Listed below are the maximum gap near the Fermi level and distance to the site's neighbours of 13 point defects in crystals that contain sulfur. All values were obtained from rVV10 calculations in the unnamed plane-wave code.

| crystal | crystal structure | defect | max. gap near the Fermi level (eV) | mean distance to neighbours (Å) |
|---|---|---|---|---|
| Bi2Sb2Te5S | Cm | Pb-doped, cell of 30 atoms | 0.2 | 3.248 |
| Bi4Se3S3 | Pm | Pb-doped, cell of 40 atoms | 1.1 | 3.095 |
| SnPS3 | Pc | 25% Al | 1.0 | 2.990 |
| ZrS2 | CdI2 type | Ge-doped, cell of 27 atoms | 0.5 | 2.869 |
| GaS | P6_3/mmc | I-doped, cell of 32 atoms | 0.8 | 2.846 |
| SnS2 | P6_3mc | Te-doped, cell of 54 atoms | 0.8 | 2.709 |
| As2S3 | C2/m | 8.33% Sn | 0.8 | 2.689 |
| Al3Ga5Se4S4 | P3m1 | Sb-doped, cell of 48 atoms | 0.2 | 2.619 |
| Mo4Te5S3 | Cm | Se-doped, cell of 24 atoms | 0.5 | 2.591 |
| WS2 | P6_3/mmc | Se-doped, cell of 24 atoms | 0.9 | 2.567 |
| SiS2 | P2_1/c | 25% In | 2.3 | 2.521 |
| Sb2S3 | Pnma | W-doped, cell of 40 atoms | 0.7 | 2.459 |
| MoS2 | P6_3/mmc | C-doped, cell of 24 atoms | 0.2 | 2.040 |

The data give no indication of a systematic dependence of the distance to the site's neighbours on the maximum gap near the Fermi level. With 3.248 Å, the distance to the site's neighbours of Pb-doped Bi2Sb2Te5S is the largest in the set. With 2.040 Å, that of C-doped MoS2 is the smallest.